Computed mean nearest-neighbour distance and surface energy for films that contain vanadium

For 20 films that contain vanadium, the mean nearest-neighbour distance and surface energy were calculated with MACE-MPA-0 using MACE 0.3.16. The results are tabulated below.

```
crystal         crystal structure    film  mean nearest-neighbour distance (Å)  surface energy (J/m²)
V2Cd2O7(110)                 C2/m   5.5 Å                                1.828                  0.310
V8Au(100)                  I4/mmm   8.9 Å                                2.520                  2.582
VNiPt(010)                   Imm2   5.5 Å                                2.532                  2.517
TaVWSi6(110)                 I4mm   4.5 Å                                2.520                  1.697
VGeO4(010)                   Cmmm  12.9 Å                                1.879                  0.510
Ta2V(001)                    Fmmm  13.3 Å                                2.630                  2.303
V2MnFe(110)                P4/mmm   8.0 Å                                2.415                  2.563
VMoN2(11-20)             P6_3/mmc   4.2 Å                                1.983                  1.866
BiVO4(001)                 I4_1/a  11.6 Å                                1.852                  0.273
Nb3VN4(11-20)               P-6m2   5.8 Å                                2.052                  2.069
VNi2(001)                    Immm  11.4 Å                                2.505                  2.640
VCrPt4(100)                  C2/m  16.8 Å                                2.694                  2.039
VN(10-10)               NiAs type   4.8 Å                                2.005                  1.128
VMnP(100)                  P4/nmm   6.9 Å                                2.362                  1.917
ScVO4(101)                 I4_1/a   8.8 Å                                1.805                  0.621
VWN2(100)                    Imm2   7.1 Å                                2.035                  2.035
VMnP2(010)                 Pmn2_1   5.3 Å                                2.309                  2.016
VW2(001)                     Fmmm  19.5 Å                                2.679                  3.354
VCo2MoSi2(100)             Pmn2_1   3.5 Å                                2.344                  2.420
VIr3(311)              Cu3Au type   4.6 Å                                2.546                  2.910
```

Crystals with a higher surface energy mostly had a larger mean nearest-neighbour distance as well. An exception appeared between VNi2(001) and VCrPt4(100). The surface energy was 2.640 J/m² for VNi2(001) and 2.039 J/m² for VCrPt4(100), but the mean nearest-neighbour distance was 2.505 Å and 2.694 Å, so the mean nearest-neighbour distance of VNi2(001) was smaller. Across the table, the surface energy ranged from 0.273 J/m² for BiVO4(001) to 3.354 J/m² for VW2(001). Averaged over the 4 crystals that contain oxygen, the surface energy was 0.428 J/m², against 2.253 J/m² for the rest. Nb3VN4(11-20) and VCrPt4(100) had nearly the same surface energy (2.069 J/m² and 2.039 J/m²) but clearly different mean nearest-neighbour distances (2.052 Å and 2.694 Å).